# Crystals of space group Immm: density and mean nearest-neighbour distance

Each of the 8 crystals of space group Immm below appears with its density and mean nearest-neighbour distance, computed with MACE-MPA-0 in MACE 0.3.16.

| crystal | density (g/cm³) | mean nearest-neighbour distance (Å) |
|---|---|---|
| CrGaF5 | 3.8 | 1.9220 |
| Ta3WSi8 | 9.3 | 2.6464 |
| ZnPb2TeSe2 | 7.6 | 2.9243 |
| Th2CeO6 | 9.0 | 2.3928 |
| Th2ZnN3 | 10.6 | 2.2099 |
| CoNi5Pt2 | 12.5 | 2.5835 |
| Ta6NbC7 | 13.4 | 2.2294 |
| RuP2 | 6.0 | 2.3766 |

The mean nearest-neighbour distance ranges from 1.9220 Å for CrGaF5 to 2.9243 Å for ZnPb2TeSe2. The mean nearest-neighbour distance and the density show no clear relation in this table.